Films with (111) faces: work function and density of states near the Fermi level

Each row of the table is one of 15 films with (111) faces, and the columns give the work function and density of states near the Fermi level. All values come from calculations with LDA, run in VASP. Before these calculations, all structures were relaxed with a different method, PBEsol.

```
crystal,crystal structure,film,work function (eV),DOS within 0.2 eV of the Fermi level (states/eV per atom)
Li2Au3Pd3(111),–,"9 Å, Pd at the surface",4.94,0.4
Li4Zn3Cd(111),–,"14 Å, Cd at the surface",4.15,0.4
AuSn2(111),fluorite,7.7 Å,4.21,0.4
AgRu2Ge3(111),–,"14 Å, Ag at the surface",4.42,0.5
CoSi2(111),fluorite,12.3 Å,5.19,0.5
MnBe3(111),Cu3Au type,7.4 Å,5.37,0.6
RuGe2(111),fluorite,16.9 Å,4.80,0.7
Ti2Al3Rh3(111),–,"9 Å, Rh at the surface",4.64,0.8
Co(111),fcc,4.0 Å,5.40,0.8
IrRu2Ge3(111),–,"14 Å, Ir at the surface",5.88,0.9
MgPd3(111),Cu3Au type,4.5 Å,5.01,1.0
Ti4Ni3Cu2(111),–,"10 Å, Cu at the surface",5.09,1.1
Ti2Ni(111),–,"10 Å, Ti at the surface",3.16,1.8
Ti4Ta2Ni3(111),–,"10 Å, Ta at the surface",3.74,1.9
TaCo3(111),Cu3Au type,4.1 Å,5.06,1.9
```

The density of states near the Fermi level does not follow the work function in any clear way here. If the table is split into the 3 crystals that contain nickel and the rest, the mean work function is 4.00 eV for the first group and 4.92 eV for the second.